A table of density of states at the Fermi level and Fermi velocity for crystals that contain tungsten

We begin with a table of 8 crystals that contain tungsten and their density of states at the Fermi level and Fermi velocity. The values come from calculations with r2SCAN, carried out in the unnamed plane-wave code. The mean atomic mass follows from the formula alone, so it is not among the calculated results.

```
crystal           DOS at the Fermi level (states/eV per atom)  mean atomic mass (u)  mean Fermi velocity (×10⁵ m/s)
TiAlW (P-6m2)                                             0.4                    86                             5.3
TaRu2W (Heusler)                                          1.0                   142                             3.3
WSiC2 (P-4m2)                                             0.7                    59                             4.1
TaAlW (P-6m2)                                             0.5                   131                             5.0
TaW (Cmmm)                                                0.7                   182                             6.5
ZrWC2 (P4/mmm)                                            0.4                    75                             7.7
HfAlW (P-6m2)                                             0.4                   130                             6.5
NbAlW (P-6m2)                                             0.6                   101                             4.6
```

Crystals with a higher Fermi velocity tend to have a lower density of states at the Fermi level. We should not read too much into this tendency. For TaW the Fermi velocity is 6.5 ×10⁵ m/s and for TaAlW it is 5.0 ×10⁵ m/s, so TaW has the higher Fermi velocity. Its density of states at the Fermi level, however, is higher, at 0.7 states/eV per atom against 0.5 states/eV per atom.